The following table gives calculated values of Young's modulus, Debye temperature and elastic constant C11 for 18 crystals that contain selenium. All values were obtained with PET-OMAD-S in UPET.

| crystal | Young's modulus (GPa) | elastic Debye temperature (K) | C11 (GPa) |
|---|---|---|---|
| Pb4TeSeS2 (R3m) | 62.03 | 188.2 | 79 |
| Mg2SeS (R3m) | 39.90 | 267.9 | 74 |
| La2ZnNiSe6 (R-3) | 49.84 | 198.1 | 109 |
| In4Se3 (R-3m) | 46.16 | 184.7 | 71 |
| GaAg2BSe4 (I-4) | 47.59 | 206.2 | 92 |
| CaMoSe4 (I4_1/a) | 30.42 | 172.6 | 59 |
| SrMgSe2 (P4/mmm) | 77.84 | 298.8 | 93 |
| AgSbTeSe (R3m) | 55.48 | 192.5 | 95 |
| Mg6WSeO12 (R-3) | 191.37 | 602.8 | 246 |
| Cs2SeBr6 (Fm-3m) | 16.66 | 126.7 | 16 |
| ZnHgSe2 (P3m1) | 51.34 | 188.9 | 78 |
| Cd3HgTeSe3 (P3m1) | 37.38 | 159.5 | 67 |
| Ni3Se2 (R32) | 136.14 | 355.7 | 204 |
| HfSnSe4 (I-4) | 18.22 | 120.8 | 20 |
| Ge4Se3S (P4/mmm) | 81.35 | 287.4 | 106 |
| GeSnSe4 (I-4) | 22.30 | 146.4 | 24 |
| TlCu2Se2 (I4/mmm) | 46.18 | 180.1 | 77 |
| FeSe2 (Pa-3) | 256.75 | 494.3 | 315 |

At the extremes of the table are FeSe2, whose Young's modulus of 256.75 GPa is the highest Young's modulus listed, and Cs2SeBr6, whose Young's modulus of 16.66 GPa is the lowest Young's modulus. The table shows a broad tendency for the Young's modulus to follow the elastic constant C11: where the elastic constant C11 is higher, the Young's modulus is usually higher too. La2ZnNiSe6 departs from this tendency. Its elastic constant C11 is higher than that of Pb4TeSeS2 (109 GPa against 79 GPa), yet its Young's modulus is lower (49.84 GPa against 62.03 GPa).